Values of maximum atomic spin moment, maximum gap near the Fermi level and substitution energy for 10 manganese-doped crystals that contain oxygen are given below. They were computed with VASP using PBEsol.

| crystal | crystal structure | defect | max. spin moment of an atom (μB) | max. gap near the Fermi level (eV) | substitution energy (eV) |
|---|---|---|---|---|---|
| ZnGa2O4 | spinel | Mn-doped, cell of 28 atoms | 4.4 | 0.7 | 0.50 |
| MgZnO2 | I-42d | Mn-doped, +0.75% biaxial strain in the (001) plane, cell of 32 atoms | 4.3 | 0.8 | 0.48 |
| MgZn3O4 | Cm | Mn-doped, −2.4% biaxial strain in the (11-20) plane, cell of 32 atoms | 4.3 | 0.3 | 0.55 |
| LiNO3 | R-3c | Mn-doped, cell of 40 atoms | 4.2 | 1.1 | 3.05 |
| MgZn4CdO6 | Pmm2 | Mn-doped, cell of 24 atoms | 4.2 | 0.3 | 0.38 |
| NiO | R-3m | Mn-doped, cell of 28 atoms | 4.0 | 0.4 | -1.44 |
| FeBO3 | R-3c | Mn-doped, cell of 40 atoms | 3.8 | 0.3 | -1.28 |
| LiSiNO | Pca2_1 | Mn-doped, cell of 32 atoms | 3.7 | 1.4 | 4.31 |
| AlCuO2 | R-3m | Mn-doped, cell of 28 atoms | 3.7 | 0.4 | 0.37 |
| ZrO2 | P2_1/c | Mn-doped, cell of 24 atoms | 2.7 | 1.7 | 6.50 |

Crystals with a higher substitution energy tend to have a larger maximum gap near the Fermi level. The tendency does not hold for Mn-doped MgZn3O4 compared with Mn-doped NiO. Although Mn-doped MgZn3O4 has the higher substitution energy (0.55 eV, against -1.44 eV for Mn-doped NiO), its maximum gap near the Fermi level of 0.3 eV is smaller than the 0.4 eV of Mn-doped NiO.

All defects are neutral, and defect energies are given relative to the pure elements as the source and sink of atoms.